Films with (110) faces that contain oxygen, with calculated band gap, mean nearest-neighbour distance and ionisation energy

The table below lists band gap, mean nearest-neighbour distance and ionisation energy for 11 films with (110) faces that contain oxygen, calculated with r2SCAN in the unnamed code.

```json
[
  {"crystal": "LaSO(110)", "crystal structure": "Cmce", "film": "5.4 Å", "band gap (eV)": 2.5, "mean nearest-neighbour distance (Å)": 2.155, "ionisation energy (eV)": 4.2},
  {"crystal": "MgO(110)", "crystal structure": "rock salt", "film": "4.5 Å", "band gap (eV)": 1.9, "mean nearest-neighbour distance (Å)": 2.052, "ionisation energy (eV)": 4.6},
  {"crystal": "ZnCdO2(110)", "crystal structure": "P4/mmm", "film": "9.0 Å", "band gap (eV)": 0.3, "mean nearest-neighbour distance (Å)": 2.163, "ionisation energy (eV)": 4.7},
  {"crystal": "Sr2HfSiO6(110)", "crystal structure": "Fm-3m", "film": "10.9 Å", "band gap (eV)": 1.8, "mean nearest-neighbour distance (Å)": 1.967, "ionisation energy (eV)": 5.3},
  {"crystal": "NbVO4(110)", "crystal structure": "I4_1md", "film": "9.4 Å", "band gap (eV)": 0.4, "mean nearest-neighbour distance (Å)": 1.899, "ionisation energy (eV)": 5.7},
  {"crystal": "MgSiO3(110)", "crystal structure": "Cmcm", "film": "7.7 Å", "band gap (eV)": 3.5, "mean nearest-neighbour distance (Å)": 1.760, "ionisation energy (eV)": 6.2},
  {"crystal": "TaCrO4(110)", "crystal structure": "I4_1md", "film": "4.6 Å", "band gap (eV)": 1.8, "mean nearest-neighbour distance (Å)": 1.867, "ionisation energy (eV)": 6.5},
  {"crystal": "Si2N2O(110)", "crystal structure": "Cmc2_1", "film": "18.8 Å", "band gap (eV)": 4.4, "mean nearest-neighbour distance (Å)": 1.655, "ionisation energy (eV)": 6.9},
  {"crystal": "SnO2(110)", "crystal structure": "Pbcn", "film": "7.3 Å", "band gap (eV)": 2.0, "mean nearest-neighbour distance (Å)": 1.998, "ionisation energy (eV)": 7.6},
  {"crystal": "ZnMoO4(110)", "crystal structure": "P2/c", "film": "10.8 Å", "band gap (eV)": 2.6, "mean nearest-neighbour distance (Å)": 1.820, "ionisation energy (eV)": 8.4},
  {"crystal": "SnSiO4(110)", "crystal structure": "C222_1", "film": "5.1 Å", "band gap (eV)": 3.4, "mean nearest-neighbour distance (Å)": 1.696, "ionisation energy (eV)": 8.6}
]
```

A larger mean nearest-neighbour distance mostly goes together with a lower ionisation energy in this table. One departure from this concerns SnO2(110) and MgSiO3(110). Although the mean nearest-neighbour distance of SnO2(110) is larger, at 1.998 Å against 1.760 Å, its ionisation energy is higher, at 7.6 eV against 6.2 eV.